## Density of states near the Fermi level and volume per atom across a set of crystals that contain tantalum

The table covers 8 crystals that contain tantalum. For each one it lists the density of states near the Fermi level and volume per atom, as calculated in VASP with PBEsol.

```
crystal,structure,DOS within 0.2 eV of the Fermi level (states/eV per atom),volume per atom (Å³)
ZrTa,CsCl type,1.9,19.59
Ta3W2,I4/mmm,0.9,16.76
TaWMoP3,Amm2,0.4,14.63
TaWMo2P4,Pmm2,0.4,14.52
Zr2TiTaN2,Amm2,0.4,14.16
LiTaNCl,P-6m2,0.5,13.20
TaFeSn2O6,Fm-3m,0.2,12.50
NaTiTa2O6,Fm-3m,0.4,12.31
```

You will see that density of states near the Fermi level and volume per atom tend to rise together: where the density of states near the Fermi level is higher, the volume per atom is mostly larger as well. LiTaNCl and TaWMoP3 run against this: LiTaNCl has the higher density of states near the Fermi level (0.5 states/eV per atom against 0.4 states/eV per atom), yet its volume per atom is smaller (13.20 Å³ against 14.63 Å³). The largest volume per atom in the table belongs to ZrTa, at 19.59 Å³, and the smallest to NaTiTa2O6, at 12.31 Å³. A word of caution: whether all of these crystals can be made is not something these calculations reveal. Some exist only on paper.